For 17 films that contain magnesium we calculated the minimum direct gap and ionisation energy with LDA in SIESTA, and the table collects the results.

```
crystal          crystal structure                     film  minimum direct gap (eV)  ionisation energy (eV)
Ca3Mg2Cl10(001)                  –  10 Å, Mg at the surface                     4.81                   7.401
Mg2Zn3F10(001)                   –   8 Å, Mg at the surface                     4.62                   7.092
MgGeO3(001)                   Pnma                    7.4 Å                     1.67                   6.906
MgCdS2(11-20)                 P3m1                    6.0 Å                     2.74                   6.356
MgZnSeS(11-20)                P3m1                   12.1 Å                     2.53                   6.114
MgCdTeS(11-20)                 R3m                    4.3 Å                     2.69                   6.089
Mg4Se3S(11-20)                 R3m                    6.2 Å                     2.73                   6.018
MgZn2S3(010)                    Cc                    5.7 Å                     2.85                   5.994
MgZn3O4(11-20)                P3m1                    8.0 Å                     1.93                   5.858
MgCdTe2(11-20)                P3m1                    6.9 Å                     2.29                   5.761
Mg3Zn2O5(110)                    –   7 Å, Zn at the surface                     1.11                   5.748
MgZnO2(010)                     Cm                    4.9 Å                     2.29                   5.676
MgGeAs2(110)                 I-42d                    8.4 Å                     0.86                   5.248
MgPbTeSe(11-20)                R3m                    4.3 Å                     2.26                   5.219
Mg4CdO5(010)                  Immm                    8.6 Å                     2.34                   5.133
MgO(110)                 rock salt                    4.5 Å                     1.27                   4.358
MgSnCS(11-20)                  R3m                    5.7 Å                     0.39                   3.657
```

If you scan the ionisation energy column, the top value belongs to Ca3Mg2Cl10(001) with 7.401 eV and the bottom value to MgSnCS(11-20) with 3.657 eV. The ionisation energy and the minimum direct gap mostly go up together here. Where the ionisation energy is higher, the minimum direct gap is usually larger too. MgGeO3(001) and MgZn2S3(010) go against the trend. MgGeO3(001) has the higher ionisation energy of the two (6.906 eV versus 5.994 eV), but its minimum direct gap of 1.67 eV is smaller than the 2.85 eV we get for MgZn2S3(010).